### Calculated elastic constant C44, elastic constant C13 and elastic constant C33 of crystals of space group R3m

Each of the 6 crystals of space group R3m in this table comes with its elastic constant C44, elastic constant C13 and elastic constant C33, as calculated with r2SCAN in the unnamed plane-wave code.

```
crystal    C44 (GPa)  C13 (GPa)  C33 (GPa)
Ga2In5Sb7         21         25         86
Ga2In5As7         28         33        118
BaTiO3            41         33        240
BaSrTi2O6         43         47        255
SrTiO3            54         70        283
Ga2In5N7          52         89        298
```

No crystal in the table exceeds the elastic constant C44 of SrTiO3, at 54 GPa, and none falls below that of Ga2In5Sb7, at 21 GPa. There is a clear tendency here for a higher elastic constant C44 to come with a higher elastic constant C33. The trend does not hold for SrTiO3 and Ga2In5N7. With 54 GPa against 52 GPa, SrTiO3 is the one whose elastic constant C44 is higher, but its elastic constant C33 is lower (283 GPa against 298 GPa). On average, the elastic constant C44 is 34 GPa for the 3 crystals that contain indium and 46 GPa for the others.